Below you will find 7 crystals of four elements. Their volume per atom and density of states near the Fermi level were computed with PBE in VASP 6.6.1.

| crystal | volume per atom (Å³) | DOS within 0.2 eV of the Fermi level (states/eV per atom) |
|---|---|---|
| Zr4HfC2N3 (R-3m) | 12.444 | 0.25 |
| TiTaPb2O6 (Pmm2) | 13.149 | 0.31 |
| Ti4ZnGeC2 (P-6m2) | 13.691 | 0.49 |
| Ta2PtWSi4 (Pm) | 15.174 | 0.59 |
| TiAlInCu (P4mm) | 16.508 | 0.57 |
| SmY2ClO4 (P4/mmm) | 17.639 | 0.60 |
| Mo3Ge2PbC2 (Cmm2) | 18.954 | 0.68 |

Mo3Ge2PbC2 comes out on top in volume per atom, at 18.954 Å³, while Zr4HfC2N3 sits at the bottom with 12.444 Å³. On the whole, a higher density of states near the Fermi level goes with a larger volume per atom in this table. Expect some exceptions. Compare Ta2PtWSi4 with TiAlInCu: Ta2PtWSi4 has a higher density of states near the Fermi level (0.59 states/eV per atom versus 0.57 states/eV per atom), and still its volume per atom of 15.174 Å³ is smaller than the 16.508 Å³ of TiAlInCu. Densities from PBE are usually slightly too low, because the volumes it gives are slightly larger than measured.